# Computed volume per atom and net spin moment per atom for a set of crystals of space group Cmmm

I calculated the volume per atom and net spin moment per atom of 15 crystals of space group Cmmm with PBEsol, using GPAW, and the values are collected below. The mean atomic mass is taken from the formula and is not an output of the calculations.

```
crystal	volume per atom (Å³)	mean atomic mass (u)	net moment per atom (μB)
CaCoF4	13.5	29.17	0.5
InCuF4	13.7	42.39	0.0
Fe2Ni2N	10.0	48.62	1.0
VSnS4	20.2	49.65	0.2
Fe2GeO	11.6	50.08	1.2
Fe3Co2Ni	11.1	57.35	2.0
FeCo3	10.7	58.16	1.8
MnCu3	11.9	61.39	0.9
Co2NiRu	11.2	69.41	0.8
Fe4Co5Pt	11.6	71.31	1.9
TaMn3Zn4	13.5	75.91	1.0
Fe9PtSn2	12.9	77.93	1.8
TlFe2	14.8	105.36	0.0
MnW	13.5	119.39	0.6
CoW5	15.0	163.02	0.3
```

In general, where the volume per atom is larger, the net spin moment per atom tends to be smaller. Fe4Co5Pt and Fe2Ni2N go against this. Fe4Co5Pt has the larger volume per atom of the two (11.6 Å³ against 10.0 Å³), but its net spin moment per atom of 1.9 μB is larger than the 1.0 μB of Fe2Ni2N.